Calculated surface energy and mean nearest-neighbour distance for films with (10-10) faces that contain arsenic

For 17 films with (10-10) faces that contain arsenic, the surface energy and mean nearest-neighbour distance were calculated with PET-MAD-S 1.6 using UPET, and the results are given below.

| crystal | crystal structure | film | surface energy (J/m²) | mean nearest-neighbour distance (Å) |
|---|---|---|---|---|
| InAs(10-10) | wurtzite | 3.7 Å | 0.43 | 2.60 |
| AlGa3In2As6(10-10) | P31m | 6.1 Å | 0.60 | 2.47 |
| Zn6As3BrCl2(10-10) | P31m | 6.2 Å | 0.28 | 2.36 |
| B6As2PN3(10-10) | P31m | 8.9 Å | -0.88 | 1.64 |
| Pd2As(10-10) | P-62m | 17.3 Å | 0.96 | 2.50 |
| Ca3Ag3AsP2(10-10) | P-62m | 12.1 Å | 1.05 | 2.71 |
| NbMoAs2(10-10) | P-3m1 | 8.6 Å | 1.45 | 2.50 |
| GaAs(10-10) | wurtzite | 10.6 Å | 0.59 | 2.42 |
| Ga6SbAs5(10-10) | P31m | 6.1 Å | 0.63 | 2.44 |
| Ga6Sb3AsP2(10-10) | P31m | 12.5 Å | 0.46 | 2.44 |
| K2HgAs(10-10) | P6_3/mmc | 9.0 Å | 0.15 | 3.11 |
| AlAs(10-10) | wurtzite | 14.0 Å | 0.75 | 2.42 |
| KSnAs(10-10) | P6_3mc | 10.7 Å | 0.66 | 2.87 |
| Ga3As2P(10-10) | P6_3mc | 3.4 Å | 0.51 | 2.35 |
| In6SbAs2P3(10-10) | P31m | 19.5 Å | 0.53 | 2.58 |
| PtAs(10-10) | NiAs type | 6.7 Å | 0.66 | 2.55 |
| Al6As5P(10-10) | P31m | 12.1 Å | 0.78 | 2.41 |

The highest surface energy was found for NbMoAs2(10-10), at 1.45 J/m². The lowest surface energy belonged to B6As2PN3(10-10), at -0.88 J/m². In these results, mean nearest-neighbour distance and surface energy did not appear to be related in any clear way.